Calculated values of the maximum shift of a host atom and defect formation energy follow for 19 hydrogen interstitials. The method is r2SCAN, and the program is the unnamed code.

```
crystal,crystal structure,defect,max. shift of a host atom (Å),defect formation energy (eV)
Nb,bcc,"H interstitial, cell of 33 atoms",0.07,-0.51
Ti2N,P4_2/mnm,"H interstitial, cell of 25 atoms",0.02,-0.48
CaAg,CsCl type,"H interstitial, cell of 33 atoms",0.14,-0.30
TiCo6Mo,P-6m2,"H interstitial, cell of 25 atoms",0.12,0.06
Al4PN3,P-43m,"H interstitial, cell of 65 atoms",0.84,0.09
VNi3,I4/mmm,"H interstitial, cell of 37 atoms",0.07,0.16
ZrH,P4_2/mmc,"H interstitial, cell of 33 atoms",0.05,0.16
Hf4InN3,P6_3/mmc,"H interstitial, cell of 49 atoms",0.14,0.20
NbAlCo2,Heusler,"H interstitial, cell of 33 atoms",0.11,0.39
Al4CuIr,R-3m,"H interstitial, cell of 25 atoms",0.10,0.41
CaAu2Ge2,I4/mmm,"H interstitial, cell of 26 atoms",0.60,0.62
Ti3NbO8,Cmmm,"H interstitial, cell of 25 atoms",0.23,0.76
GaCuO2,P6_3/mmc,"H interstitial, cell of 33 atoms",0.03,0.84
AlGa3In3Sb7,R3m,"H interstitial, cell of 43 atoms",0.54,1.26
TaWN2,Pmm2,"H interstitial, cell of 25 atoms",0.07,1.56
Si7Ge8Sn,F-43m,"H interstitial, cell of 33 atoms",0.50,1.59
ScGaN2,P-4m2,"H interstitial, cell of 33 atoms",0.21,1.65
Sr4SnO6,R-3c,"H interstitial, cell of 45 atoms",0.26,2.08
Li2S,antifluorite,"H interstitial, cell of 49 atoms",0.03,2.12
```

Sorting by the maximum shift of a host atom does not give any clear pattern in the defect formation energy. Of the crystals in the table, 4 contain aluminium. Their mean maximum shift of a host atom is 0.40 Å, against 0.17 Å for the remaining ones. The maximum shift of a host atom ranges from 0.02 Å for the H interstitial in Ti2N to 0.84 Å for the H interstitial in Al4PN3.

Defect energies are for neutral defects, with atoms exchanged with the pure elements.